# Calculated density and volume per atom for crystals of three elements

This table lists the density and volume per atom of 11 crystals of three elements, calculated with MACE-MPA-0 in MACE. Mean atomic masses are derived from the formulas and do not depend on the calculations.

```
crystal   structure  density (g/cm³)  volume per atom (Å³)  mean atomic mass (u)
CrHO2        Pmn2_1             4.33                  8.15                  21.3
MgZnO2         Imma             5.09                  9.92                  30.4
ZrSnO4        I-4m2             5.17                 14.66                  45.7
Nb2V4N3        C2/m             6.82                 11.67                  48.0
TiAl4W         F222             6.01                 15.63                  56.6
CaFe2As2     I4/mmm             6.25                 16.03                  60.3
Cu3AsSe4      I-42m             5.43                 22.24                  72.7
AlBi3O6          R3             8.46                 14.71                  75.0
MgNi5Te6      P-31m             7.53                 19.90                  90.3
MnFePt2        Pmmm            14.41                 14.43                 125.2
FePdIr6      P4/mmm            19.08                 14.31                 164.4
```

As a tendency, the density is higher for crystals whose mean atomic mass is higher. The tendency does not hold for Cu3AsSe4 and Nb2V4N3. Although the mean atomic mass of Cu3AsSe4 is higher (72.7 u compared with 48.0 u), its density, 5.43 g/cm³, is lower than that of Nb2V4N3, 6.82 g/cm³. The atoms of Cu3AsSe4 take up more room than those of Nb2V4N3 (22.24 Å³ against 11.67 Å³ per atom). This is the reason Cu3AsSe4 is the less dense of the two, even though its atoms are heavier. Within the table, the density is highest for FePdIr6, at 19.08 g/cm³, and lowest for CrHO2, at 4.33 g/cm³.